Data brief on crystals that contain silver: Debye temperature and elastic constant C44

For 11 crystals that contain silver, I give the Debye temperature and elastic constant C44 below. These are calculated values, obtained with SevenNet-l3i5 as implemented in SevenNet.

| crystal | structure | elastic Debye temperature (K) | C44 (GPa) |
|---|---|---|---|
| Mg2Zn2AgAu | P-6m2 | 152.0 | 5.79 |
| Sc3AgAs2Se2 | P-4m2 | 157.9 | 10.02 |
| Li3Ag | P6_3/mmc | 213.4 | 10.16 |
| TiAg3 | P6_3/mmc | 220.6 | 25.20 |
| CoCu2Ag | R3m | 302.9 | 31.50 |
| MgAgF3 | cubic perovskite | 385.6 | 32.10 |
| Al6CoCu2Ag | P3m1 | 354.5 | 33.31 |
| Zr4Ti4ZnAg3 | I4mm | 247.2 | 35.96 |
| Zr3Al3Ag2Pd | P-62m | 257.8 | 37.02 |
| Zr4Ti4Ag3Hg | I4mm | 246.7 | 38.46 |
| TaAg2SbO6 | R-3 | 433.4 | 80.18 |

Where the Debye temperature is higher, the elastic constant C44 is usually higher too. Compare MgAgF3 with Zr4Ti4Ag3Hg: MgAgF3 has the higher Debye temperature (385.6 K versus 246.7 K), but an elastic constant C44 (32.10 GPa) that is lower than that of Zr4Ti4Ag3Hg (38.46 GPa). The elastic constant C44 is highest for TaAg2SbO6 and lowest for Mg2Zn2AgAu, at 80.18 GPa and 5.79 GPa respectively.